For 9 crystals of space group Pm we calculated the longitudinal speed of sound, bulk modulus and density with PET-OMAD-S in UPET, and the table collects those values.

```
crystal         longitudinal speed of sound (km/s)  bulk modulus (GPa)  density (g/cm³)
KLaAl2As2                                    3.474                24.4             3.47
Al2In2Sb3As                                  3.949                48.7             5.01
Al2GaInSb4                                   4.120                49.1             4.98
Al5In3Sb3As2P3                               4.691                58.7             4.36
Li6MoSiO8                                    6.207                63.4             2.90
ZrTiV2Si4                                    7.511               156.4             5.09
HfNb3Si4                                     6.224               165.5             7.62
HfV3Si4                                      6.716               167.6             6.65
HfTa3Si4                                     5.135               176.4            11.22
```

For longitudinal speed of sound, the two ends are ZrTiV2Si4 at 7.511 km/s and KLaAl2As2 at 3.474 km/s. So bulk modulus and longitudinal speed of sound tend to rise together, and a higher bulk modulus generally means a higher longitudinal speed of sound. If you compare HfTa3Si4 with ZrTiV2Si4, it goes against the trend. HfTa3Si4 has the higher bulk modulus (176.4 GPa against 156.4 GPa), and still its longitudinal speed of sound (5.135 km/s) is lower than that of ZrTiV2Si4 (7.511 km/s). For the longitudinal speed of sound, the 5 crystals that contain silicon give a mean of 6.359 km/s, and all the others a mean of 4.059 km/s.